The table below lists the ionisation energy, band gap and electron affinity of 11 films with (10-10) faces, all calculated with PBE0@PBE in GPAW. The geometries were taken from an earlier relaxation with PBEsol.

```
crystal          crystal structure                    film  ionisation energy (eV)  band gap (eV)  electron affinity (eV)
BeO(10-10)                wurtzite                   4.7 Å                   8.606          7.769                     0.8
SiC(10-10)                  P6_3mc         8.0 Å, H-capped                   6.013          4.432                     1.6
KSnAs(10-10)                     –  7 Å, As at the surface                   3.806          1.535                     2.3
NaS(10-10)                   P-62m                  11.0 Å                   4.748          2.154                     2.6
MgZnO2(10-10)                 R-3m                   5.2 Å                   5.823          3.045                     2.8
ZnS(10-10)                wurtzite                   6.6 Å                   7.177          4.335                     2.8
MgS(10-10)                  P6_3mc                  10.4 Å                   7.219          4.248                     3.0
Zn2SeS(10-10)               P6_3mc                   6.7 Å                   6.685          3.613                     3.1
CdPbS2(10-10)                 R-3m                   3.5 Å                   5.111          1.983                     3.1
Ga2SbAs(10-10)                   –  8 Å, As at the surface                   5.754          1.928                     3.8
Mg6Te5Se(10-10)              P-3m1                  10.7 Å                   5.675          1.535                     4.1
```

As a rule of thumb for this table, a higher ionisation energy goes along with a larger band gap, though not in every case. One exception to this is MgS(10-10), which has a higher ionisation energy than SiC(10-10) (7.219 eV against 6.013 eV), yet its band gap of 4.248 eV is smaller than the 4.432 eV of SiC(10-10).